### Computed values for crystals that contain gold: mean nearest-neighbour distances

Values of mean nearest-neighbour distances for 16 crystals that contain gold are given below. They were calculated with VASP 6.6.1 at the r2SCAN level. The mean atomic mass comes straight from the formula. It is not an output of the calculations.

```
crystal	structure	mean nearest-neighbour distance (Å)	mean atomic mass (u)
AlAuO2	P6_3/mmc	1.969	63.99
LiAu2F4	spinel	2.014	68.12
AlAuS2	P-3m1	2.522	72.02
AlAu2BiO4	P-3m1	2.068	86.74
Ca2AuAs	Heusler	3.131	88.01
MnAuSi	half-Heusler	2.593	93.33
CdAu2SnS4	I-42m	2.474	94.16
CdAgAuSiSe4	I-4	2.429	95.15
Ga2Au	antifluorite	2.643	112.14
InAuSn	P4/nmm	2.873	143.50
AuSb2	fluorite	2.959	146.83
CsAu3Te2	P-3m1	2.842	163.17
Au2SnBi	P-6m2	2.851	180.41
AgAu5	R32	2.887	182.12
AuPdPb4	I422	3.017	188.70
Au3Bi	Pmmn	2.888	199.97
```

- There is a trend here. As the mean nearest-neighbour distance goes up, the mean atomic mass tends to go up too. Expect some exceptions.
- Here is a case that breaks the rule. Ca2AuAs has a mean nearest-neighbour distance of 3.131 Å, CsAu3Te2 one of 2.842 Å. So the mean nearest-neighbour distance is larger for Ca2AuAs. Its mean atomic mass is 88.01 u, though, and that is lower than 163.17 u for CsAu3Te2.
- Take InAuSn and Au3Bi. By mean nearest-neighbour distance they are almost twins, at 2.873 Å and 2.888 Å. By mean atomic mass they differ clearly, at 143.50 u and 199.97 u.
- In this set, Ca2AuAs has the largest mean nearest-neighbour distance: 3.131 Å. AlAuO2 lies at the other end, with 1.969 Å.

Not all of these crystals may be possible to make. Calculations of this kind do not show it, and some exist only on paper.